Collected below are 6 crystals with the half-Heusler structure and their lattice parameter a, density of states near the Fermi level, Fermi velocity and density, each value the result of a rev-vdW-DF2 calculation in CP2K.

```
crystal  a (Å)  DOS within 0.2 eV of the Fermi level (states/eV per atom)  mean Fermi velocity (×10⁵ m/s)  density (g/cm³)
VRuSi     5.71                                                       1.55                           2.310            6.424
NbRuSi    5.91                                                       1.22                           3.192            7.131
RuMoSi    5.81                                                       0.18                           3.528            7.634
AlCuIr    5.69                                                       0.48                           4.706           10.193
PdPtSi    5.72                                                       0.47                           6.240           11.692
AlCuAg    5.92                                                       0.40                          11.178            6.336
```

As a rule, the density of states near the Fermi level falls as the Fermi velocity rises in this table. Not every pair fits. With a Fermi velocity of 6.240 ×10⁵ m/s, PdPtSi is ahead of RuMoSi at 3.528 ×10⁵ m/s, but its density of states near the Fermi level of 0.47 states/eV per atom is higher than the 0.18 states/eV per atom of RuMoSi. AlCuAg tops the list for Fermi velocity with 11.178 ×10⁵ m/s, while VRuSi comes last with 2.310 ×10⁵ m/s.